## Point defects in crystals that contain gallium and their change in volume per atom and distance to the site's neighbours

The calculations cover 11 point defects in crystals that contain gallium. They were run with PBE+D3(BJ) in GPAW. The table collects the resulting change in volume per atom and distance to the site's neighbours.

| crystal | crystal structure | defect | change in volume (%) | mean distance to neighbours (Å) |
|---|---|---|---|---|
| GaCuSb2Te5 | P3m1 | I-doped, cell of 36 atoms | 1.3 | 3.1639 |
| GaIn3Se4 | P3m1 | 25% Sb, −2% biaxial strain in the (0001) plane | 3.1 | 2.9082 |
| Ga4Se3S | P3m1 | 16.7% I | 1.6 | 2.8931 |
| Ga4Te3S | P3m1 | Pb-doped, −2% biaxial strain in the (0001) plane, cell of 32 atoms | 0.3 | 2.8418 |
| Ga2SeS | P-6m2 | Sb-doped, cell of 32 atoms | 0.6 | 2.6444 |
| GaInS2 | P-6m2 | Sn-doped, cell of 32 atoms | 1.3 | 2.5697 |
| GaSe | P6_3/mmc | Ge-doped, cell of 32 atoms | 0.4 | 2.5459 |
| GaInSe2 | P-3m1 | Zn-doped, −1.2% biaxial strain in the (0001) plane, cell of 32 atoms | -1.8 | 2.4954 |
| Ga3InSe3S | P3m1 | Zn-doped, cell of 32 atoms | -1.4 | 2.4832 |
| Ga8Se5S3 | P3m1 | Fe-doped, cell of 48 atoms | -0.7 | 2.3974 |
| GaS | R-3m | Zn-doped, cell of 28 atoms | -1.0 | 2.3649 |

- The range of the distance to the site's neighbours runs from 2.3649 Å for Zn-doped GaS to 3.1639 Å for I-doped GaCuSb2Te5.
- The change in volume per atom and the distance to the site's neighbours tend to go together. A larger change in volume per atom mostly comes with a larger distance to the site's neighbours.
- One exception is Sn-doped GaInS2 against Pb-doped Ga4Te3S. Sn-doped GaInS2 has the larger change in volume per atom (1.3 % against 0.3 %). Yet its distance to the site's neighbours is smaller: 2.5697 Å against 2.8418 Å.
- Fe-doped Ga8Se5S3 and Zn-doped GaInSe2 give another counterexample. Here Fe-doped Ga8Se5S3 has a larger change in volume per atom than Zn-doped GaInSe2, at -0.7 % versus -1.8 %. But the distance to the site's neighbours of Fe-doped Ga8Se5S3 is smaller, at 2.3974 Å versus 2.4954 Å.